Calculated longitudinal speed of sound and minimum direct gap for 7 crystals that contain lithium (PBE+D3, SIESTA 5.4.2).

```
crystal,longitudinal speed of sound (km/s),minimum direct gap (eV)
Li4PH (I4_1/a),6.705,1.53
LiInTe2 (I-42d),3.240,1.48
LiGaTe2 (I-42d),3.487,1.67
Li4AsH (I4_1/a),4.995,1.32
LiBiO3 (R-3c),4.962,0.33
LiAuO (I4/mmm),3.514,1.51
Li2Ag2TeSe (P4mm),2.978,0.35
```

Sorting by minimum direct gap does not put the longitudinal speed of sound in any recognisable order.